### Computed lattice parameter a, density and net spin moment per atom of crystals with the Heusler structure

The table lists the lattice parameter a, density and net spin moment per atom of 7 crystals with the Heusler structure, calculated with SCAN in VASP 6.6.1.

<table>
<tr><th>crystal</th><th>a (Å)</th><th>density (g/cm³)</th><th>net moment per atom (μB)</th></tr>
<tr><td>PrMg2Cd</td><td>7.255</td><td>5.25</td><td>0.651</td></tr>
<tr><td>Li2NdIn</td><td>6.976</td><td>5.34</td><td>0.786</td></tr>
<tr><td>Li2GdIn</td><td>6.844</td><td>5.92</td><td>1.794</td></tr>
<tr><td>Al2CoNi</td><td>5.699</td><td>6.16</td><td>0.322</td></tr>
<tr><td>MnFe2Si</td><td>5.523</td><td>7.68</td><td>0.750</td></tr>
<tr><td>CdCo2Ge</td><td>5.971</td><td>9.45</td><td>0.473</td></tr>
<tr><td>Ti2MnOs</td><td>6.039</td><td>10.28</td><td>0.127</td></tr>
</table>

Crystals with a higher density mostly have a smaller lattice parameter a. The trend fails for Ti2MnOs against Al2CoNi: Ti2MnOs leads in density (10.28 g/cm³ against 6.16 g/cm³), but its lattice parameter a is larger (6.039 Å against 5.699 Å). PrMg2Cd has the largest lattice parameter a in the table, at 7.255 Å, and MnFe2Si the smallest, at 5.523 Å.